### Bulk modulus, maximum zone-centre phonon frequency without LO shift and minimum optical phonon frequency of crystals that contain germanium

This data set contains 10 crystals that contain germanium. For each, MACE 0.3.16 with MACE-MPA-0 provides the calculated bulk modulus, maximum zone-centre phonon frequency without LO shift and minimum optical phonon frequency.

\begin{tabular}{lrrr}
\hline
crystal & bulk modulus (GPa) & max. phonon at Γ, no LO shift (cm⁻¹) & min. optical phonon at Γ (cm⁻¹) \\
\hline
NiPtSiGe (P2\_1/m) & 145.96 & 327.5 & 76.4 \\
Pd2SiGe (P2\_1/m) & 125.32 & 300.4 & 81.3 \\
TaSi3Ge2C2 (Cm) & 109.52 & 694.9 & 74.4 \\
HfGeO4 (Cmmm) & 194.72 & 762.7 & 134.4 \\
Si6GeSn2C7 (P3m1) & 130.29 & 823.5 & 39.9 \\
WSiGe (P3\_212) & 256.14 & 327.1 & 104.6 \\
Li4SiGeS6 (Cm) & 33.08 & 543.9 & 79.0 \\
Ge3Sn3As8 (R-3m) & 53.09 & 190.0 & -36.3 \\
HfNb3Si3Ge (Pm) & 182.61 & 398.3 & 85.8 \\
ZrTa2Ge3 (P-3m1) & 136.96 & 225.1 & 84.5 \\
\hline
\end{tabular}

Li4SiGeS6 shows the lowest bulk modulus (33.08 GPa), while WSiGe shows the highest (256.14 GPa). The data show a tendency for the minimum optical phonon frequency to follow the bulk modulus, so crystals with a higher bulk modulus mostly show a higher minimum optical phonon frequency. Si6GeSn2C7 and Li4SiGeS6 run against this tendency: Si6GeSn2C7 has the higher bulk modulus (130.29 GPa against 33.08 GPa), yet its minimum optical phonon frequency is lower (39.9 cm⁻¹ against 79.0 cm⁻¹). The phonon table lists imaginary frequencies as negative numbers. Any such entry means the structure is unstable in the form given.